**On the maximum shift of a host atom and outward shift of the neighbours of point defects in crystals that contain sulfur**

For 11 point defects in crystals that contain sulfur, the maximum shift of a host atom and outward shift of the neighbours were calculated with SevenNet-0+D3(BJ) in SevenNet, and the results are collected in the following table.

| crystal | crystal structure | defect | max. shift of a host atom (Å) | mean outward shift of neighbours (Å) |
|---|---|---|---|---|
| LiAl5S8 | F-43m | Al vacancy (6-fold site), cell of 27 atoms | 1.018 | 0.1 |
| AlGa3S6 | Cm | S vacancy (site 3 of 6), cell of 29 atoms | 0.799 | 0.0 |
| Ga3InSe3S | P3m1 | Se-on-In antisite, cell of 32 atoms | 0.345 | 0.0 |
| ZnCdSeS | R3m | Zn vacancy, cell of 27 atoms | 0.264 | -0.2 |
| ZrHf3S8 | P-3m1 | S vacancy (site 1 of 4), cell of 35 atoms | 0.223 | 0.2 |
| ZnAl2S4 | spinel | Zn vacancy, cell of 27 atoms | 0.090 | 0.0 |
| Bi2SO2 | I4/mmm | S vacancy, cell of 24 atoms | 0.080 | 0.0 |
| Ga2NiS4 | – | Ni vacancy, sheet, cell of 27 atoms | 0.067 | 0.0 |
| HfSeS | P3m1 | Se-on-S antisite, cell of 27 atoms | 0.041 | 0.0 |
| W2Mo2TeS7 | P3m1 | S vacancy (site 1 of 7), cell of 35 atoms | 0.036 | 0.0 |
| Ga4Se3S | P3m1 | S-on-Se antisite (site 2 of 3), cell of 32 atoms | 0.030 | 0.0 |

The outward shift of the neighbours and the maximum shift of a host atom do not appear to be related in any clear way for the crystals listed here. A mean maximum shift of a host atom of 0.636 Å is obtained for the 3 crystals that contain aluminium, as compared with 0.136 Å for the others.